Crystals of three elements: densities of states near the Fermi level

In this section we turn to 16 crystals of three elements, whose densities of states near the Fermi level were calculated with PBE using FLEUR and are set out in the table below. The mean atomic mass is listed alongside the calculated values, although it follows simply from the composition given by the formula.

```
crystal   structure  DOS within 0.2 eV of the Fermi level (states/eV per atom)  mean atomic mass (u)
Ga2PN          P3m1                                                       0.08                 46.11
PdCu3N        Pm-3m                                                       0.11                 62.21
Zn5Ni4Ag     P4/mmm                                                       0.34                 66.95
Ni3RuSi4         R3                                                       0.35                 48.69
In2PdPt        C2/m                                                       0.37                132.78
Ag2PdSn          Pm                                                       0.38                110.22
Ta2SiGe        Pmmm                                                       0.43                115.65
Zr2HF         P-4m2                                                       0.50                 50.61
VPtSi         P-62m                                                       0.56                 91.37
TiMoSi4        Amm2                                                       0.59                 42.69
ScRu3C        Pm-3m                                                       0.68                 72.04
Zr3CN           R3c                                                       0.78                 59.94
V3Cr3Ga2       Pmm2                                                       1.03                 56.03
V2FePd       P4/mmm                                                       1.07                 66.04
CoMoSi        P-62m                                                       1.10                 60.99
PrYAl4        F-43m                                                       2.78                 56.29
```

No clear connection between the mean atomic mass and the density of states near the Fermi level can be made out in this table. Of the crystals listed, PrYAl4 has the highest density of states near the Fermi level, 2.78 states/eV per atom, and Ga2PN the lowest, at 0.08 states/eV per atom. Although the mean atomic mass of V3Cr3Ga2 (56.03 u) is close to that of PrYAl4 (56.29 u), the two are clearly apart in density of states near the Fermi level, with 1.03 states/eV per atom against 2.78 states/eV per atom.